Here we collect calculated volumes per atom for 9 crystals that contain antimony. The calculations used r2SCAN and were run in VASP 6.6.1. Unlike the other columns, the mean atomic mass follows from the chemical formula and needs no calculation.

```
crystal            mean atomic mass (u)  volume per atom (Å³)
AlGa3TlSb5 (R3m)                  104.9                30.619
Ga2In3Sb5 (C2)                    109.3                32.526
CuSbTe2 (R3m)                     110.1                31.654
Cu2SbBr (R-3m)                     82.2                19.472
Ba2AuSb (Heusler)                 148.3                35.290
Ag3SbO4 (P-43n)                    63.7                15.405
In5Sb2P3 (R3m)                     91.1                29.357
GaCu6Sb (Pmm2)                     71.6                13.310
Y4Sb2Te3 (P-43m)                  109.1                41.137
```

Crystals with a higher mean atomic mass mostly have a larger volume per atom as well, though this is a tendency and not a strict rule. The trend does not hold for CuSbTe2 and Y4Sb2Te3. The mean atomic mass is 110.1 u for CuSbTe2 and 109.1 u for Y4Sb2Te3, while the volume per atom is 31.654 Å³ and 41.137 Å³ respectively, so the volume per atom of CuSbTe2 is smaller.

The volume per atom is largest for Y4Sb2Te3 (41.137 Å³) and smallest for GaCu6Sb (13.310 Å³). Averaged over the 3 crystals that contain copper, the volume per atom is 21.479 Å³. For the remaining crystals the mean is 30.722 Å³.